**A table of electron affinity and ionisation energy for single layers**

What this table holds is the electron affinity and ionisation energy of 10 single layers. None of it is measured: every value comes from BLYP calculations run in Quantum ESPRESSO. The geometries used here come from an earlier relaxation with PBEsol.

```
crystal,electron affinity (eV),ionisation energy (eV)
As2Te2Se,3.74,4.6
Sb2Te2Se,3.95,4.7
Sc2Te2Se,4.66,4.9
Bi2Te2Se,4.18,5.1
SnO,2.46,5.2
GeSnO2,2.49,5.3
WS2,3.51,5.5
GeO,2.60,5.5
VS2,5.63,5.7
MoS2,3.89,5.7
```

- Of all the crystals here, the electron affinity is largest for VS2 (5.63 eV) and smallest for SnO (2.46 eV).
- In this table the ionisation energy and the electron affinity don't show any clear relation to each other.
- Of the crystals here, 3 contain oxygen. Their mean electron affinity is 2.52 eV, against 4.22 eV for the others.